**Crystals that contain beryllium: Grüneisen parameter, effective electron mass and linear thermal expansion coefficient at 300 K**

The table below lists the Grüneisen parameter, effective electron mass and linear thermal expansion coefficient at 300 K of 9 crystals that contain beryllium. I calculated all values with PBEsol in Quantum ESPRESSO 7.5.

| crystal | Grüneisen parameter at 300 K | electron mass (mₑ) | linear thermal expansion at 300 K (×10⁻⁶/K) |
|---|---|---|---|
| BeO (wurtzite) | 0.920 | 0.590 | 4.3 |
| BeO (P4_2/mnm) | 0.879 | 0.579 | 4.3 |
| BeS (zinc blende) | 0.798 | 0.358 | 5.8 |
| Be2C (antifluorite) | 1.269 | 0.296 | 6.4 |
| Be2SeS (P-4m2) | 0.846 | 0.327 | 6.5 |
| ZnBeS2 (P-4m2) | 0.835 | 0.404 | 6.5 |
| BeTe (zinc blende) | 0.857 | 0.333 | 7.2 |
| Be2TeSe (P-4m2) | 0.884 | 0.316 | 7.4 |
| LiBeP (P4/nmm) | 1.264 | 0.318 | 17.1 |

I see a tendency for effective electron mass and linear thermal expansion coefficient at 300 K to move in opposite directions, with some exceptions. There are exceptions, such as BeTe and Be2C: BeTe has the larger effective electron mass (0.333 mₑ against 0.296 mₑ), yet its linear thermal expansion coefficient at 300 K is larger (7.2 ×10⁻⁶/K against 6.4 ×10⁻⁶/K).

No crystal in the table has an effective electron mass above that of BeO (wurtzite) (0.590 mₑ) or below that of Be2C (0.296 mₑ). The effective electron mass of Be2TeSe (0.316 mₑ) is close to that of LiBeP (0.318 mₑ). Their linear thermal expansion coefficients at 300 K, 7.4 ×10⁻⁶/K and 17.1 ×10⁻⁶/K, differ clearly.